The following 12 crystals of three elements were calculated with PBE. The program was GPAW 26.7.0. The table shows their density and maximum atomic spin moment. The column for mean atomic mass is taken from the formula alone, not from the calculations.

| crystal | structure | density (g/cm³) | mean atomic mass (u) | max. spin moment of an atom (μB) |
|---|---|---|---|---|
| Ni3Ag2Au | P-3m1 | 11.4 | 98.1 | 0.22 |
| TaVSe8 | P422 | 6.4 | 86.4 | 0.43 |
| CsCuBr3 | P6_3/mmc | 4.5 | 87.2 | 0.45 |
| Fe3NiP4 | Cm | 6.4 | 43.8 | 0.82 |
| VCo2Pb | Heusler | 10.9 | 94.0 | 1.02 |
| CoNiPt2 | Pmmm | 15.7 | 126.9 | 1.97 |
| MnFe2Ge | Heusler | 8.6 | 59.8 | 2.54 |
| MnFe2Co9 | P4/mmm | 8.6 | 58.1 | 2.59 |
| InFeCo2 | P4/mmm | 8.9 | 72.1 | 2.80 |
| MnNi2Mo | P4/mmm | 8.8 | 67.1 | 3.09 |
| Fe2Pd9Pt | P4/mmm | 11.7 | 105.4 | 3.24 |
| YMnO3 | P6_3/mmc | 5.0 | 38.4 | 3.61 |

- On the whole, the mean atomic mass is higher where the density is higher. This is a tendency, not a law.
- Not every pair follows this. MnFe2Co9 has a density of 8.6 g/cm³, and CsCuBr3 one of 4.5 g/cm³. The mean atomic mass of MnFe2Co9 is lower, however, at 58.1 u compared with 87.2 u.
- Why is CsCuBr3 less dense than MnFe2Co9, when its atoms are heavier? The answer lies in the volume per atom, 32.527 Å³ for CsCuBr3 and 11.155 Å³ for MnFe2Co9. Density is mean atomic mass divided by this volume.
- The density reaches its maximum for CoNiPt2 and its minimum for CsCuBr3. The two values are 15.7 g/cm³ and 4.5 g/cm³.